## Surface energy and density of states near the Fermi level for a set of films with (0001) faces

For 7 films with (0001) faces, surface energy and density of states near the Fermi level were computed at the PBEsol level using VASP and are summarized in the table.

```
crystal        crystal structure    film  surface energy (J/m²)  DOS within 0.2 eV of the Fermi level (states/eV per atom)
Cd(0001)                     hcp  16.9 Å                  0.345                                                       0.24
Ag(0001)                    R-3m  21.3 Å                  0.989                                                       0.29
Au(0001)                     hcp   7.3 Å                  0.952                                                       0.32
Sr3MnN3(0001)             P6_3/m  10.4 Å                  0.634                                                       0.43
NbSi2(0001)               P6_422   4.4 Å                  2.370                                                       0.56
VSi2(0001)                P6_222  12.6 Å                  2.410                                                       0.83
Ti(0001)                  P6/mmm   7.5 Å                  2.669                                                       1.54
```

- Ti(0001) has the highest density of states near the Fermi level in the table (1.54 states/eV per atom), and Cd(0001) has the lowest density of states near the Fermi level (0.24 states/eV per atom).
- Crystals with a higher surface energy tend to have a higher density of states near the Fermi level.
- Compared with Sr3MnN3(0001), Ag(0001) has a higher surface energy (0.989 J/m² against 0.634 J/m²), while its density of states near the Fermi level is lower (0.29 states/eV per atom against 0.43 states/eV per atom).